Table of outward shift of the neighbours, gap between filled and empty levels and defect formation energy for point defects in crystals that contain scandium

This table covers 18 point defects in crystals that contain scandium. For each it gives outward shift of the neighbours, gap between filled and empty levels and defect formation energy, as calculated with PBE using VASP.

\begin{tabular}{lrrrrr}
\hline
crystal & crystal structure & defect & mean outward shift of neighbours (Å) & gap between filled and empty levels (eV) & defect formation energy (eV) \\
\hline
ScIn3O6 & R3 & Sc-on-In antisite (site 2 of 3), cell of 30 atoms & -0.06 & 2.22 & -4.910 \\
ScCrO3 & R3c & Sc-on-Cr antisite, cell of 40 atoms & 0.07 & 1.44 & -3.619 \\
YSc2GaN4 & R3m & Y-on-Ga antisite, cell of 32 atoms & 0.09 & 0.35 & -2.582 \\
Sc2AlGaN4 & P4/mmm & Al-on-Ga antisite, cell of 32 atoms & -0.06 & 0.36 & -2.038 \\
Y9Sc2InN12 & C2/m & Sc-on-Y antisite (site 2 of 4), cell of 24 atoms & -0.07 & 0.49 & -0.058 \\
ScBi2SbTe4Se2 & – & Sb-on-Bi antisite (6-fold site), sheet, cell of 20 atoms & -0.07 & 0.87 & 0.282 \\
Y3Sc2AlN6 & P3m1 & Y-on-Sc antisite (site 2 of 2), cell of 36 atoms & 0.06 & 0.18 & 0.571 \\
YScAlN3 & P3m1 & Al-on-Y antisite, cell of 24 atoms & -0.11 & 0.79 & 1.392 \\
Sc3In2N5 & C2/m & N vacancy (next to 1 In and 5 Sc), cell of 29 atoms & 0.06 & 0.00 & 2.940 \\
Sc4AlN5 & R-3m & N vacancy (site 2 of 3), cell of 39 atoms & 0.06 & 0.00 & 3.510 \\
Sc3InN4 & Pm-3m & In-on-Sc antisite, cell of 32 atoms & 0.06 & 0.61 & 4.511 \\
YScTa2O8 & P2 & O vacancy (next to 1 Sc, 1 Ta and 1 Y), cell of 23 atoms & -0.02 & 0.86 & 6.729 \\
YSc3In2N6 & Pmm2 & Sc vacancy (site 1 of 3), cell of 23 atoms & 0.21 & 0.00 & 8.512 \\
Sc3AlN4 & C2/m & Sc vacancy (site 2 of 2), cell of 31 atoms & 0.14 & 0.00 & 8.574 \\
Sc5InN6 & P2/m & Sc vacancy (site 1 of 3), cell of 23 atoms & 0.14 & 0.00 & 9.202 \\
ScAlCu2O4 & P2/m & Sc vacancy, cell of 31 atoms & 0.16 & 0.00 & 9.606 \\
ScAlO3 & C2/m & Al vacancy, cell of 29 atoms & 0.21 & 0.00 & 11.199 \\
ScTaSi2O8 & I-4m2 & Si vacancy (site 1 of 2), cell of 35 atoms & -0.28 & 2.08 & 11.526 \\
\hline
\end{tabular}

Averaged over the 11 crystals that contain nitrogen, the gap between filled and empty levels is 0.25 eV. For the others it is 1.07 eV. Crystals with a larger outward shift of the neighbours mostly have a smaller gap between filled and empty levels.

Compare the Sc-on-Cr antisite in ScCrO3 and the Al-on-Ga antisite in Sc2AlGaN4. The outward shift of the neighbours is larger for the Sc-on-Cr antisite in ScCrO3 (0.07 Å) than for the Al-on-Ga antisite in Sc2AlGaN4 (-0.06 Å). The gap between filled and empty levels is larger for the Sc-on-Cr antisite in ScCrO3 (1.44 eV) than for the Al-on-Ga antisite in Sc2AlGaN4 (0.36 eV). The Sc-on-In antisite in ScIn3O6 and the Al-on-Y antisite in YScAlN3 break the tendency too. The Sc-on-In antisite in ScIn3O6 has the larger outward shift of the neighbours, -0.06 Å against -0.11 Å. Yet its gap between filled and empty levels is larger: 2.22 eV against 0.79 eV.